## Computed volume per atom and band gap for crystals that contain oxygen

The table gives the volume per atom and band gap of 12 crystals that contain oxygen, all of which I computed at the LDA level using ABINIT.

```
crystal           structure  volume per atom (Å³)  band gap (eV)
SrHf2PbO6             Fm-3m                13.344          3.184
NaNbO3                  R3m                12.045          2.240
In2O3                  R-3c                12.339          1.324
Hf3TiO8                Pmmm                11.492          2.305
BaGeO3     cubic perovskite                11.626          0.000
Ga2CO                 P-6m2                11.230          0.000
BaHgO2                 R-3m                22.528          2.480
Ba2CdWO6              Fm-3m                13.961          3.024
HfO2               P4_2/nmc                10.389          4.609
TiO2               I4_1/amd                11.009          2.120
BaSr3O4               Pm-3m                17.348          2.147
BaO               NiAs type                19.442          2.329
```

- A nearly identical volume per atom (11.492 Å³ for Hf3TiO8, 11.626 Å³ for BaGeO3) does not imply a similar band gap: the values are 2.305 eV and 0.000 eV.
- In these data, knowing the volume per atom of a crystal says little about its band gap.
- The mean band gap is 3.366 eV for the 3 crystals that contain hafnium and 1.740 eV for those that do not.

Band gaps calculated with LDA are usually smaller than measured ones.